## Calculated ionisation energy, band gap and electron affinity for films with (0001) faces

The table lists the ionisation energy, band gap and electron affinity of 9 films with (0001) faces, calculated with HSE06@PBE in GPAW. We relax all structures with PBEsol before these calculations.

| crystal | crystal structure | film | ionisation energy (eV) | band gap (eV) | electron affinity (eV) |
|---|---|---|---|---|---|
| C(0001) | P6_3/mmc | 8.3 Å, H-capped | 3.93 | 3.2 | 0.683 |
| K3Sb(0001) | P6_3/mmc | 16.0 Å | 2.72 | 1.0 | 1.720 |
| Bi2O3(0001) | R-3c | 9.2 Å | 4.91 | 3.2 | 1.746 |
| CaMg2Bi2(0001) | P-3m1 | 7.6 Å | 4.17 | 1.3 | 2.859 |
| Si(0001) | P6_3/mmc | 12.6 Å, H-capped | 4.86 | 1.3 | 3.536 |
| Si2SO3(0001) | – | 7 Å, S at the surface | 7.98 | 4.2 | 3.782 |
| SiO2(0001) | – | 9 Å, O at the surface | 9.75 | 5.6 | 4.110 |
| GeO2(0001) | P3_121 | 9.5 Å | 9.61 | 5.4 | 4.196 |
| Sn3N4(0001) | P6_3/m | 3.4 Å | 6.92 | 2.2 | 4.680 |

- The ionisation energy ranges from 2.72 eV for K3Sb(0001) up to 9.75 eV for SiO2(0001).
- Crystals with a higher ionisation energy mostly have a larger band gap as well.
- Si(0001) and C(0001) go the other way. Si(0001) has the higher ionisation energy, 4.86 eV against 3.93 eV, and still its band gap is smaller, 1.3 eV against 3.2 eV.
- The ionisation energy hardly separates Bi2O3(0001) (4.91 eV) from Si(0001) (4.86 eV), while the band gap does: 3.2 eV against 1.3 eV.
- Splitting the table, the 4 crystals that contain oxygen give a mean ionisation energy of 8.06 eV, the remaining ones 4.52 eV.